The table holds calculated distance to the site's neighbours and change in volume per atom for 20 point defects in crystals that contain titanium. All runs used PET-MAD-S 1.6 in UPET 0.3.1.

| crystal | crystal structure | defect | mean distance to neighbours (Å) | change in volume (%) |
|---|---|---|---|---|
| TiTaAl2 | Pmmm | Nb-doped, cell of 32 atoms | 2.85 | 0.064 |
| Ti2AlNi2Sb | R3m | Zr-doped, cell of 24 atoms | 2.79 | 1.590 |
| Ti3NbSi4 | Pmmm | 8.33% Hf, +1% biaxial strain in the (001) plane | 2.85 | 0.450 |
| Ti3VSi4 | Pmmm | Hf-doped, cell of 32 atoms | 2.83 | 1.373 |
| Ti3Rh5 | Pbam | 5% Pd | 2.80 | 0.207 |
| TiTa2AlC2 | P3m1 | 8.33% Nb | 2.17 | 0.027 |
| BaSr2Ti3O9 | P-3m1 | 11.1% Ni | 1.93 | −0.953 |
| Ti8C5 | R-3m | S-doped, cell of 26 atoms | 2.27 | 2.420 |
| Ti2NiPtSi2 | Pmn2_1 | Pd-doped, cell of 24 atoms | 2.71 | −0.139 |
| TiNbC2 | R-3m | Hf-doped, cell of 28 atoms | 2.26 | 0.713 |
| TiO2 | I4_1/amd | Hf-doped, −1% biaxial strain in the (001) plane, cell of 30 atoms | 2.04 | 2.168 |
| Ti6NbN7 | R-3m | 4.76% C | 2.12 | 0.586 |
| Ti7CN6 | R-3m | 14.3% Zr | 2.27 | 3.957 |
| Ti | fcc | Sn-doped, cell of 27 atoms | 2.97 | −0.448 |
| TiAl3Cu | P3m1 | Zn-doped, cell of 30 atoms | 2.70 | 0.726 |
| TiN | rock salt | 6.25% Zr | 2.19 | 1.942 |
| Ti2W5 | Fmmm | 25% Zr | 2.83 | 2.117 |
| HfTiB4 | P6/mmm | V-doped, cell of 24 atoms | 2.37 | −0.745 |
| Hf2Ti3CN4 | I4mm | 25% Zr | 2.24 | 0.515 |
| ZrTi3Si8 | Amm2 | 4.17% Ge | 2.54 | 0.508 |

For change in volume per atom, the range runs from −0.953 % for BaSr2Ti3O9 with 11.1% Ni up to 3.957 % for Ti7CN6 with 14.3% Zr. There is no evident trend connecting the distance to the site's neighbours with the change in volume per atom in these data.